## Net spin moments per atom of crystals that contain bromine

This table reports calculated net spin moments per atom for 7 crystals that contain bromine. The calculations used revPBE in GPAW. Structural relaxation preceded the calculations and was carried out with PBEsol. The mean atomic mass is not a result of the calculations but follows directly from the chemical formula.

| crystal | structure | mean atomic mass (u) | net moment per atom (μB) |
|---|---|---|---|
| VMnBi2Br2 | Pm | 113.9 | 1.077 |
| TiBr2 | fluorite | 69.2 | 0.667 |
| VMnAs2Br2 | Pm | 69.3 | 0.671 |
| MnNiAsBr | P3m1 | 67.1 | 0.753 |
| MgCrPBr | Pmm2 | 46.8 | 1.000 |
| CeBrCl2 | Pm | 72.7 | 0.250 |
| LiVBr4 | I4_1md | 62.9 | 0.333 |

With 1.077 μB, VMnBi2Br2 shows the largest net spin moment per atom of the crystals listed, whereas CeBrCl2 shows the smallest net spin moment per atom, 0.250 μB. Sorting the crystals by net spin moment per atom does not produce any clear ordering in mean atomic mass. For the 3 crystals that contain manganese, the net spin moment per atom averages 0.834 μB. The other crystals average 0.562 μB.